### A survey of mean nearest-neighbour distance, formation energy and density in crystals that contain nitrogen

The table below lists the calculated mean nearest-neighbour distance, formation energy and density of 12 crystals that contain nitrogen, obtained with r2SCAN+rVV10 in VASP 6.6.1.

\begin{tabular}{lrrr}
\hline
crystal & mean nearest-neighbour distance (Å) & formation energy (eV/atom) & density (g/cm³) \\
\hline
ZrHfN2 (P4/mmm) & 2.270 & -2.067 & 10.550 \\
AlBN2 (Aem2) & 1.546 & -1.191 & 2.708 \\
YScAlInN4 (P2/m) & 2.199 & -1.365 & 5.909 \\
CuAgGe4N6 (Amm2) & 1.899 & 0.789 & 6.106 \\
B3AsN2 (R32) & 1.548 & -0.604 & 2.834 \\
Al2B2AsN3 (P-6m2) & 1.887 & 1.247 & 2.514 \\
B3SbN2 (P-6m2) & 1.801 & 1.460 & 3.514 \\
B4AsN3 (Amm2) & 1.548 & -0.364 & 3.026 \\
GaPN2 (P-62m) & 1.733 & 0.089 & 4.542 \\
B6AsN5 (R32) & 1.509 & -0.788 & 2.751 \\
ScBN2 (P-3m1) & 1.842 & -0.244 & 3.506 \\
AlB3N4 (P-6m2) & 1.558 & -0.761 & 2.257 \\
\hline
\end{tabular}

Of all entries, ZrHfN2 shows the largest mean nearest-neighbour distance, 2.270 Å, and B6AsN5 the smallest, 1.509 Å. Looking down the table, the crystals with a larger mean nearest-neighbour distance mostly show a higher density as well. Still, there are departures from the trend, such as Al2B2AsN3 and B4AsN3. Here Al2B2AsN3 has the larger mean nearest-neighbour distance, at 1.887 Å against 1.548 Å, while its density is lower, at 2.514 g/cm³ against 3.026 g/cm³. The tendency fails for AlB3N4 and B6AsN5 too. Here AlB3N4 is the one with the larger mean nearest-neighbour distance, 1.558 Å as opposed to 1.509 Å, while its density is lower than that of B6AsN5 (2.257 g/cm³ and 2.751 g/cm³).